The table below lists the density of states near the Fermi level, distance to the site's neighbours and substitution energy of 13 tungsten-doped crystals. I calculated all values with PBEsol in VASP.

```
crystal    crystal structure                     defect  DOS within 0.4 eV of the Fermi level (states/eV per atom)  mean distance to neighbours (Å)  substitution energy (eV)
Ta2NbN3                   P3  W-doped, cell of 36 atoms                                                        0.2                            2.007                      1.83
MoC                  WC type  W-doped, cell of 36 atoms                                                        0.2                            2.181                     -0.01
TiNbC2                  R-3m  W-doped, cell of 28 atoms                                                        0.3                            2.167                      1.79
TaNb2CN2               P-6m2  W-doped, cell of 24 atoms                                                        0.3                            2.206                      0.50
TaNbC2                  R-3m  W-doped, cell of 32 atoms                                                        0.3                            2.205                      1.65
TaNbCN                  Amm2  W-doped, cell of 24 atoms                                                        0.4                            2.194                      1.95
TiAl4Mo                 C2/m  W-doped, cell of 24 atoms                                                        0.5                            2.802                      0.59
Ti2Pd3Si2                R3m  W-doped, cell of 28 atoms                                                        0.6                            2.878                      2.96
Mo                       bcc  W-doped, cell of 32 atoms                                                        0.6                            2.715                     -0.01
Zr3O                  P6_322  W-doped, cell of 24 atoms                                                        0.7                            2.168                      1.89
Ta                       bcc  W-doped, cell of 32 atoms                                                        1.2                            2.797                     -0.17
Zr3Sn                  Pm-3n  W-doped, cell of 32 atoms                                                        1.3                            3.174                      1.32
Ti3Cu             Cu3Au type  W-doped, cell of 32 atoms                                                        1.4                            2.748                      0.09
```

The distance to the site's neighbours and the density of states near the Fermi level largely move in step: the larger the one, the higher the other, as a rule. The rule does not hold for W-doped TaNb2CN2 compared with W-doped Zr3O. Its distance to the site's neighbours is larger (2.206 Å versus 2.168 Å), but its density of states near the Fermi level is lower (0.3 states/eV per atom versus 0.7 states/eV per atom).

Splitting the table in two, I get a mean distance to the site's neighbours of 2.156 Å for the 5 crystals that contain niobium and of 2.683 Å for the rest. The largest distance to the site's neighbours in the table belongs to W-doped Zr3Sn, at 3.174 Å, and the smallest to W-doped Ta2NbN3, at 2.007 Å. I treat the defects as neutral and quote their energies for atoms exchanged with the pure elements.